Oxygen interstitials in crystals that contain sulfur, calculated defect formation energy and gap between filled and empty levels

For 8 oxygen interstitials in crystals that contain sulfur we calculated the defect formation energy and gap between filled and empty levels with PBE in the unnamed code. The values are set out in the following table.

| crystal | crystal structure | defect | defect formation energy (eV) | gap between filled and empty levels (eV) |
|---|---|---|---|---|
| CdS | I-4m2 | O interstitial, +2% biaxial strain in the (001) plane, cell of 33 atoms | 0.13 | 0.708 |
| Cd5SeS4 | R3m | O interstitial, cell of 31 atoms | 0.12 | 0.541 |
| Zn4Te2SeS | Cm | O interstitial, cell of 33 atoms | -0.23 | 0.959 |
| Be4Se3S | P-43m | O interstitial, cell of 65 atoms | -0.29 | 2.303 |
| MgCdS2 | P3m1 | O interstitial, cell of 37 atoms | -0.61 | 1.908 |
| BaS2 | C2/c | O interstitial, cell of 25 atoms | -1.11 | 1.368 |
| RbK5S6 | Amm2 | O interstitial, cell of 37 atoms | -1.41 | 1.346 |
| Al2S3 | P6_1 | O interstitial, cell of 31 atoms | -1.42 | 2.925 |

- The largest gap between filled and empty levels belongs to the O interstitial in Al2S3 (2.925 eV) and the smallest to the O interstitial in Cd5SeS4 (0.541 eV).
- The data suggest that the gap between filled and empty levels is generally smaller for crystals with a higher defect formation energy.
- Compare the O interstitial in Be4Se3S with the O interstitial in RbK5S6: defect formation energy -0.29 eV against -1.41 eV, gap between filled and empty levels 2.303 eV against 1.346 eV. Here the higher defect formation energy comes with a larger gap between filled and empty levels, contrary to the tendency.
- Averaged over the 3 crystals that contain cadmium, the gap between filled and empty levels is 1.052 eV. For the others the mean is 1.780 eV.
- The O interstitial in RbK5S6 and the O interstitial in Al2S3 have nearly the same defect formation energy (-1.41 eV and -1.42 eV) but clearly different gaps between filled and empty levels (1.346 eV and 2.925 eV).

The defects carry no charge, and the energies quoted assume atoms are exchanged with the pure elements.